# Electron affinity and band gap for films with (11-20) faces

This data set lists the electron affinity and band gap of 13 films with (11-20) faces. All values were calculated with HSE06 in VASP 6.6.1. Geometry relaxation was done separately with r2SCAN, and the resulting structures were used as they stood.

\begin{tabular}{lrrrr}
\hline
crystal & crystal structure & film & electron affinity (eV) & band gap (eV) \\
\hline
MgO(11-20) & wurtzite & 9.9 Å & 2.08 & 4.65 \\
MgTe(11-20) & wurtzite & 11.5 Å & 2.95 & 3.44 \\
Zn2TeSe(11-20) & R3m & 4.1 Å & 2.82 & 3.34 \\
LaCuO2(11-20) & R-3m & 9.6 Å & 1.25 & 3.25 \\
MgZn2Se3(11-20) & P3m1 & 6.1 Å & 3.19 & 3.20 \\
MnZnS2(11-20) & P3m1 & 3.8 Å & 3.20 & 3.12 \\
NaBiO3(11-20) & R-3 & 8.4 Å & 5.70 & 2.41 \\
GaInAs2(11-20) & R3m & 4.2 Å & 3.28 & 2.32 \\
GaIn4As5(11-20) & R3m & 4.2 Å & 3.32 & 2.22 \\
Pb2TeS(11-20) & R-3m & 4.4 Å & 3.10 & 2.09 \\
HgCdTe2(11-20) & R3m & 9.4 Å & 3.95 & 1.62 \\
Sn3Te2Se(11-20) & P-3m1 & 4.4 Å & 3.52 & 1.51 \\
InSb(11-20) & wurtzite & 6.9 Å & 4.04 & 1.25 \\
\hline
\end{tabular}

Sorting the table by band gap shows that the electron affinity is mostly smaller where the band gap is larger, though not in every case. The trend does not hold for NaBiO3(11-20) and Pb2TeS(11-20). Although NaBiO3(11-20) has the larger band gap of the two (2.41 eV versus 2.09 eV), its electron affinity of 5.70 eV is larger than that of Pb2TeS(11-20) (3.10 eV). MgTe(11-20) is a further exception: its band gap of 3.44 eV is larger than the 3.25 eV of LaCuO2(11-20), yet its electron affinity of 2.95 eV is larger than that of LaCuO2(11-20) (1.25 eV).